# Crystals of space group Imm2 that contain nitrogen: mean nearest-neighbour distance and lattice parameter c

The table below lists the mean nearest-neighbour distance and lattice parameter c of 10 crystals of space group Imm2 that contain nitrogen. All values were calculated with PBE+D3 in CP2K 2026.2.

| crystal | mean nearest-neighbour distance (Å) | c (Å) |
|---|---|---|
| AlB3N4 | 1.50 | 4.70 |
| B3PN2 | 1.65 | 3.95 |
| In2B3N5 | 1.70 | 4.43 |
| Ge2N2O | 1.81 | 4.87 |
| Ga2InN3 | 2.00 | 4.72 |
| Ga2BiN3 | 2.03 | 4.86 |
| Al3As2N | 2.10 | 5.17 |
| Ga3As2N | 2.15 | 5.28 |
| Al2Ga3Sb3N2 | 2.18 | 5.55 |
| In3As2N | 2.36 | 5.72 |

- The mean nearest-neighbour distance spans from 1.50 Å for AlB3N4 to 2.36 Å for In3As2N.
- In most pairs of crystals, the one with the larger mean nearest-neighbour distance also has the larger lattice parameter c.
- The tendency does not hold for B3PN2 compared with AlB3N4. With 1.65 Å its mean nearest-neighbour distance is larger than the 1.50 Å of AlB3N4, while its lattice parameter c of 3.95 Å is smaller than 4.70 Å.
- The series Al3As2N 2.10 Å, Ga3As2N 2.15 Å, In3As2N 2.36 Å replaces one element by the next one down its group at each step, and the mean nearest-neighbour distance increases every time.